### Point defects in crystals that contain oxygen: calculated substitution energy, distance to the site's neighbours, change in volume per atom and maximum atomic spin moment

Listed below are the calculated substitution energy, distance to the site's neighbours, change in volume per atom and maximum atomic spin moment of 10 point defects in crystals that contain oxygen. The calculations were done with r2SCAN+rVV10 in the unnamed code.

```
crystal     crystal structure                      defect  substitution energy (eV)  mean distance to neighbours (Å)  change in volume (%)  max. spin moment of an atom (μB)
Y2O3                     Ia-3  Ba-doped, cell of 40 atoms                     5.737                            2.572                  2.52                              0.09
PbO2                     Pa-3  In-doped, cell of 24 atoms                    -0.297                            2.181                 -0.59                              0.11
LaYAl2O6                  R32  Pb-doped, cell of 40 atoms                     9.412                            2.213                  5.91                              0.15
LaYO3                     R32  Ba-doped, cell of 30 atoms                     4.671                            2.685                  2.63                              0.15
ScGaSiGeO7                 P1   B-doped, cell of 44 atoms                     0.487                            1.476                 -2.44                              0.46
CaV2O5                   Pmmn   N-doped, cell of 32 atoms                     3.248                            1.595                 -0.12                              0.78
VO2                  P4_2/mnm  Ti-doped, cell of 24 atoms                    -1.893                            1.951                  1.04                              1.13
LiLa2FeO6                 R-3  Ir-doped, cell of 40 atoms                     2.297                            1.942                  2.09                              2.41
In2Si2O7                 C2/m  Fe-doped, cell of 44 atoms                     6.308                            1.795                  1.06                              3.03
MgVO3                    Cmcm  Fe-doped, cell of 40 atoms                     4.034                            1.727                  0.15                              3.70
```

Looking down the table, one sees that the distance to the site's neighbours mostly follows the change in volume per atom: crystals with a larger change in volume per atom usually have a larger distance to the site's neighbours. Fe-doped In2Si2O7 is an exception to this trend: its change in volume per atom is larger than that of In-doped PbO2 (1.06 % against -0.59 %), yet its distance to the site's neighbours is smaller (1.795 Å against 2.181 Å). The mean distance to the site's neighbours is 2.490 Å for the 3 crystals that contain yttrium and 1.810 Å for all other entries. The energies listed are for neutral defects, where atoms are exchanged with the pure elements.